Computed elastic constant C44 and Poisson's ratio for crystals of space group P4/mmm that contain phosphorus

Here we look at 11 crystals of space group P4/mmm that contain phosphorus. For each one, the elastic constant C44 and Poisson's ratio were computed with PBE, using VASP 6.6.1, and the results are collected in the table.

<table>
<tr><th>crystal</th><th>C44 (GPa)</th><th>Poisson's ratio</th></tr>
<tr><td>Sc2PBr3</td><td>17</td><td>0.2547</td></tr>
<tr><td>YPbPS</td><td>26</td><td>0.2520</td></tr>
<tr><td>Sc2PI3</td><td>16</td><td>0.2510</td></tr>
<tr><td>La2PN</td><td>45</td><td>0.2436</td></tr>
<tr><td>Sc2PN</td><td>81</td><td>0.2053</td></tr>
<tr><td>Ca6AsPCl6</td><td>20</td><td>0.2265</td></tr>
<tr><td>Lu2PN</td><td>78</td><td>0.1811</td></tr>
<tr><td>Sc2PCl3</td><td>18</td><td>0.2565</td></tr>
<tr><td>Li5InP</td><td>16</td><td>0.2448</td></tr>
<tr><td>Y2PN</td><td>68</td><td>0.2037</td></tr>
<tr><td>YPbPSe</td><td>23</td><td>0.2530</td></tr>
</table>

In this table, elastic constant C44 and Poisson's ratio tend to pull against each other, with a higher elastic constant C44 in most cases pairing with a lower Poisson's ratio. The trend breaks for YPbPSe and Li5InP: YPbPSe has a higher elastic constant C44 (23 GPa, against 16 GPa for Li5InP), but the Poisson's ratio of YPbPSe is higher, at 0.2530 against 0.2448. The highest Poisson's ratio belongs to Sc2PCl3 (0.2565), the lowest to Lu2PN (0.1811). Group the crystals by whether they contain nitrogen. The 4 that do have a mean Poisson's ratio of 0.2084, the others one of 0.2484.